## Calculated densities of states near the Fermi level of crystals of space group R3m

Below are the densities of states near the Fermi level of 17 crystals of space group R3m. These were computed, not measured. We used LDA as run in GPAW 26.7.0. The mean atomic mass was not a result of the calculations. It followed from the formula.

| crystal | mean atomic mass (u) | DOS within 0.2 eV of the Fermi level (states/eV per atom) |
|---|---|---|
| AlInSbP | 74 | 0.07 |
| Ga2GeTe | 85 | 0.08 |
| AlGaBiAs | 95 | 0.08 |
| Hg2AsI | 151 | 0.10 |
| SiGe2C | 46 | 0.14 |
| Hg2AsBr | 139 | 0.15 |
| Hg2AsCl | 128 | 0.17 |
| GeSn2C | 81 | 0.18 |
| Pt4Si3Ge | 117 | 0.24 |
| SnSeS | 77 | 0.33 |
| TiVCN | 31 | 0.40 |
| PdSnSb2 | 117 | 0.41 |
| ZrHfC | 94 | 0.48 |
| TaNbMoC2 | 79 | 0.50 |
| NiSnSb2 | 105 | 0.62 |
| NbSe2 | 84 | 0.85 |
| Co3Au3Sn2 | 126 | 0.92 |

The density of states near the Fermi level ranged from 0.07 states/eV per atom for AlInSbP to 0.92 states/eV per atom for Co3Au3Sn2. In these crystals, the mean atomic mass did not follow the density of states near the Fermi level in any clear way.